Each row is one of 10 sheets that contain antimony, and the columns give the mean nearest-neighbour distance and band gap. The numbers are calculated, using PBEsol as implemented in GPAW.

```json
[
  {"crystal": "CrSbS3", "mean nearest-neighbour distance (Å)": 2.39, "band gap (eV)": 0.00},
  {"crystal": "GaBi2SbS6", "mean nearest-neighbour distance (Å)": 2.58, "band gap (eV)": 0.82},
  {"crystal": "MnBiSbS4", "mean nearest-neighbour distance (Å)": 2.62, "band gap (eV)": 0.52},
  {"crystal": "SrSbSe3", "mean nearest-neighbour distance (Å)": 2.63, "band gap (eV)": 1.33},
  {"crystal": "Sc2Sb2Te3Se3", "mean nearest-neighbour distance (Å)": 2.75, "band gap (eV)": 0.71},
  {"crystal": "GaIn2Sb3Te3Se6", "mean nearest-neighbour distance (Å)": 2.77, "band gap (eV)": 0.43},
  {"crystal": "ScSnSbSe4", "mean nearest-neighbour distance (Å)": 2.77, "band gap (eV)": 0.82},
  {"crystal": "Sb4Te5Se", "mean nearest-neighbour distance (Å)": 2.85, "band gap (eV)": 0.76},
  {"crystal": "Ga2InSb3Te9", "mean nearest-neighbour distance (Å)": 2.88, "band gap (eV)": 0.00},
  {"crystal": "Bi2Sb2Te5S", "mean nearest-neighbour distance (Å)": 2.96, "band gap (eV)": 0.61}
]
```

The band gap and the mean nearest-neighbour distance seem unrelated for these crystals, at least in any way the table makes clear.